This table records the minimum direct gap, mean nearest-neighbour distance and ionisation energy calculated for 14 sheets that contain sulfur. VASP was used with PBE+D3(BJ) throughout.

| crystal | form | minimum direct gap (eV) | mean nearest-neighbour distance (Å) | ionisation energy (eV) |
|---|---|---|---|---|
| Sb6Te8S | 2 layers | 0.5 | 2.9814 | 4.7 |
| Au2WS4 | 2 layers | 1.1 | 2.3269 | 5.1 |
| SiS2 | single layer | 2.3 | 2.1543 | 5.5 |
| Bi2Se2S | 2 layers | 0.6 | 2.8763 | 5.6 |
| ZrHfSe3S | 2 layers | 0.5 | 2.6050 | 5.6 |
| WS3 | 3 layers | 1.1 | 2.2024 | 5.8 |
| HfS3 | 2 layers | 1.1 | 2.3333 | 5.9 |
| Hf2SeS3 | 2 layers | 0.8 | 2.5560 | 5.9 |
| PtS2 | turned 180°, S over S | 1.5 | 2.3885 | 6.0 |
| Bi2S3 | parallel, S over a deeper S | 0.7 | 2.7773 | 6.0 |
| ScAsS3 | single layer | 1.4 | 2.3880 | 6.3 |
| ZrTiSn2S8 | 2 layers | 0.8 | 2.4726 | 6.6 |
| SnS2 | turned 180°, S over Sn | 1.7 | 2.5827 | 6.7 |
| SI2O6 | 2 layers | 2.1 | 1.7196 | 7.3 |

- In most cases, a larger mean nearest-neighbour distance went with a smaller minimum direct gap.
- One counterexample was SnS2, whose mean nearest-neighbour distance of 2.5827 Å was larger than that of Au2WS4, at 2.3269 Å. Its minimum direct gap, 1.7 eV, was nevertheless larger than the 1.1 eV found for Au2WS4.
- A pair with nearly equal mean nearest-neighbour distance was Hf2SeS3, at 2.5560 Å, and SnS2, at 2.5827 Å. The minimum direct gap was 0.8 eV for the first and 1.7 eV for the second.
- Of the crystals in the table, Sb6Te8S had the largest mean nearest-neighbour distance, at 2.9814 Å, and SI2O6 the smallest, at 1.7196 Å.